### Calculated density of states near the Fermi level and distance to the site's neighbours of zirconium-doped crystals

Calculations with PBE in VASP give the density of states near the Fermi level and distance to the site's neighbours for each of the 16 zirconium-doped crystals in the table.

| crystal | crystal structure | defect | DOS within 0.4 eV of the Fermi level (states/eV per atom) | mean distance to neighbours (Å) |
|---|---|---|---|---|
| LaYAl4 | F-43m | Zr-doped, cell of 24 atoms | 0.55 | 3.27 |
| Ca2LiMg | Heusler | Zr-doped, cell of 32 atoms | 0.94 | 3.20 |
| ScTaMo4 | F-43m | Zr-doped, cell of 24 atoms | 0.59 | 3.15 |
| ScIr2 | cubic Laves | Zr-doped, cell of 24 atoms | 0.81 | 3.10 |
| SrNbRu2Si2 | P4mm | Zr-doped, cell of 24 atoms | 0.76 | 2.91 |
| Ta2NbSi6 | C222 | Zr-doped, cell of 36 atoms | 0.31 | 2.75 |
| TaWSi4 | C2/m | Zr-doped, cell of 36 atoms | 0.26 | 2.72 |
| HfTi3Si4 | Pm | Zr-doped, cell of 32 atoms | 0.40 | 2.71 |
| Hf2S | P6_3/mmc | Zr-doped, cell of 24 atoms | 0.43 | 2.64 |
| TaCuS2 | P6_3mc | Zr-doped, cell of 32 atoms | 0.10 | 2.56 |
| HfTaNbC3 | P-3m1 | Zr-doped, cell of 36 atoms | 0.28 | 2.31 |
| HfNb3C4 | R-3m | Zr-doped, cell of 32 atoms | 0.34 | 2.31 |
| Hf4CN3 | Pm-3m | Zr-doped, cell of 32 atoms | 0.28 | 2.31 |
| HfTiC2 | R-3m | Zr-doped, cell of 28 atoms | 0.16 | 2.28 |
| YInN2 | P4/mmm | Zr-doped, cell of 32 atoms | 0.08 | 2.28 |
| TiNbCN | R3m | Zr-doped, cell of 28 atoms | 0.35 | 2.24 |

Of the crystals in the table, Zr-doped Ca2LiMg has the highest density of states near the Fermi level (0.94 states/eV per atom) and Zr-doped YInN2 has the lowest density of states near the Fermi level (0.08 states/eV per atom). As a tendency, a larger distance to the site's neighbours goes with a higher density of states near the Fermi level. A few crystals may depart from it. Not every pair follows the tendency. Zr-doped TaCuS2 has the larger distance to the site's neighbours (2.56 Å, compared with 2.24 Å for Zr-doped TiNbCN), yet its density of states near the Fermi level is lower (0.10 states/eV per atom, compared with 0.35 states/eV per atom).